This table holds calculated values of the volume per atom and band gap for 13 crystals that contain phosphorus. All calculations used r2SCAN and were run in VASP 6.6.1.

```
crystal         structure  volume per atom (Å³)  band gap (eV)
B6As3P2N             P3m1                 11.78            0.0
Ga3BP2N2             P3m1                 14.21            0.0
AlPO4                P2_1                 15.35            6.3
Ru4BiP               P4mm                 15.97            0.0
Al3P2N                 Pm                 16.45            0.9
Al4As2PN              I-4                 18.30            1.3
Ga4B2SbAsP4          C222                 18.71            0.4
KP2           cubic Laves                 20.14            0.0
YPtP         half-Heusler                 20.64            0.0
Al2GaSb2P           I-4m2                 25.99            0.7
Y4P2Te3             P-6m2                 30.94            0.0
In2BiP                R3m                 31.70            0.0
In3Bi2P              P3m1                 34.00            0.0
```

The largest volume per atom belongs to In3Bi2P, at 34.00 Å³. The smallest belongs to B6As3P2N, at 11.78 Å³. In this table, the band gap and the volume per atom show no clear relation. The mean volume per atom is 15.19 Å³ among the 4 crystals that contain nitrogen and 23.72 Å³ among all others.

These results say nothing about whether every crystal listed can actually be made. Some of them exist only on paper.